**Notes on crystals that contain oxygen: net spin moment per atom, minimum optical phonon frequency, volume per atom and maximum zone-centre phonon frequency without LO shift**

Each row is one of 6 crystals that contain oxygen. The columns hold the net spin moment per atom, minimum optical phonon frequency, volume per atom and maximum zone-centre phonon frequency without LO shift. We calculated them in the unnamed code with PBEsol.

| crystal | structure | net moment per atom (μB) | min. optical phonon at Γ (cm⁻¹) | volume per atom (Å³) | max. phonon at Γ, no LO shift (cm⁻¹) |
|---|---|---|---|---|---|
| GdBi2ClO4 | P4/mmm | 0.9 | 55.4 | 16.59 | 524.9 |
| CdCoO2 | P4/nmm | 0.8 | -188.0 | 11.21 | 521.6 |
| Ba2LaRuO6 | R-3 | 0.3 | 41.6 | 15.32 | 729.4 |
| AmO2 | fluorite | 1.7 | 336.3 | 12.60 | 435.9 |
| AmRbO2F2 | R-3m | 0.7 | 85.8 | 17.04 | 750.7 |
| Ba2ScRuO6 | Fm-3m | 0.3 | 116.5 | 13.19 | 754.4 |

Compare the net spin moment per atom with the maximum zone-centre phonon frequency without LO shift. On the whole, a larger net spin moment per atom comes with a lower maximum zone-centre phonon frequency without LO shift. Take GdBi2ClO4 and CdCoO2. The net spin moment per atom of GdBi2ClO4 is larger, 0.9 μB against 0.8 μB. But its maximum zone-centre phonon frequency without LO shift is higher, 524.9 cm⁻¹ against 521.6 cm⁻¹. In the phonon table, watch for negative numbers. Each one stands for an imaginary frequency. If any appear, the structure is not stable in this form.